The table below gives the volume per atom, Young's modulus and transverse speed of sound of 19 crystals that contain chromium, calculated with PET-OMat-S in UPET 0.3.1.

| crystal | structure | volume per atom (Å³) | Young's modulus (GPa) | transverse speed of sound (km/s) |
|---|---|---|---|---|
| Cr2WMoN4 | Fmm2 | 9.3 | 378.1 | 3.82 |
| NbCr3C4 | C2/m | 9.4 | 303.3 | 4.29 |
| TaV2CrC4 | C2/m | 9.6 | 403.9 | 4.44 |
| CrWMo2N4 | P-3m1 | 9.7 | 484.9 | 4.34 |
| HfTi2CrN4 | Cmmm | 9.9 | 359.9 | 4.20 |
| HfCrWC3 | P3m1 | 10.5 | 402.3 | 3.69 |
| TiCrB | P-62m | 11.0 | 301.1 | 4.65 |
| Cr7W | P2/m | 12.3 | 300.5 | 3.58 |
| Cr6GeSn | P-3m1 | 13.3 | 176.2 | 2.91 |
| CrMoSi2 | P2_1 | 13.4 | 246.4 | 3.90 |
| Nb2Cr3Mo | R-3m | 14.9 | 144.0 | 2.52 |
| Cr2AsP | P-6m2 | 15.0 | 122.8 | 3.03 |
| CrPt5 | Cmmm | 15.1 | 210.5 | 2.04 |
| Nb5Cr4W | P4/mmm | 15.4 | 117.2 | 2.13 |
| CrAgTe2 | P-3m1 | 24.1 | 40.7 | 1.43 |
| ZnCrSe2 | P3m1 | 24.1 | 31.3 | 1.53 |
| VCrTe3 | R-3 | 24.7 | 60.2 | 1.89 |
| CrMoBi4 | P2 | 26.8 | 58.2 | 1.47 |
| CrCdTeSe | R3m | 29.7 | 24.9 | 1.31 |

The largest volume per atom belongs to CrCdTeSe (29.7 Å³), and the smallest volume per atom to Cr2WMoN4 (9.3 Å³). Crystals with a larger volume per atom tend, on the whole, to have a lower Young's modulus. For CrWMo2N4 and Cr2WMoN4 the tendency is reversed. The volume per atom is 9.7 Å³ for CrWMo2N4 and 9.3 Å³ for Cr2WMoN4, while the Young's modulus is 484.9 GPa and 378.1 GPa, so that the Young's modulus of CrWMo2N4 is higher despite its larger volume per atom. Taking separately the 3 crystals that contain tellurium, I find a mean volume per atom of 26.2 Å³, compared with 13.7 Å³ for the other crystals.